Using GPAW and PBEsol, we obtained the change in volume per atom, distance to the site's neighbours and maximum atomic spin moment of 9 point defects in crystals that contain iron, listed in the table that follows.

| crystal | crystal structure | defect | change in volume (%) | mean distance to neighbours (Å) | max. spin moment of an atom (μB) |
|---|---|---|---|---|---|
| FeCo2 | P-3m1 | 25% Pt | 3.875 | 2.5363 | 2.425 |
| AlFe3 | Fm-3m | 12.5% Sn | 1.513 | 2.5399 | 2.401 |
| Fe5Co4Pd | P4/mmm | 25% Ru | 1.499 | 2.5610 | 2.778 |
| Al2FeIr | Heusler | 25% Zn | 0.533 | 2.5437 | 0.863 |
| LiFeP | P4/nmm | Mn-doped, cell of 24 atoms | 0.220 | 2.2408 | 1.294 |
| Fe | R-3m | 3.12% Co, +4.5% biaxial strain in the (111) plane | 0.180 | 2.4662 | 2.360 |
| LaFe4Sb12 | Im-3 | 25% Co | −0.394 | 2.5246 | 0.000 |
| Fe3Ge | Cu3Au type | 25% Si | −1.211 | 2.5155 | 2.083 |
| MnFeNi4Pd2 | P4/mmm | 25% Cu, +0.5% biaxial strain in the (001) plane | −1.780 | 2.5137 | 3.378 |

Looking at the maximum atomic spin moment, the largest value belongs to MnFeNi4Pd2 with 25% Cu (3.378 μB) and the smallest to LaFe4Sb12 with 25% Co (0.000 μB). Comparing the change in volume per atom with the maximum atomic spin moment, no clear trend emerges across these crystals.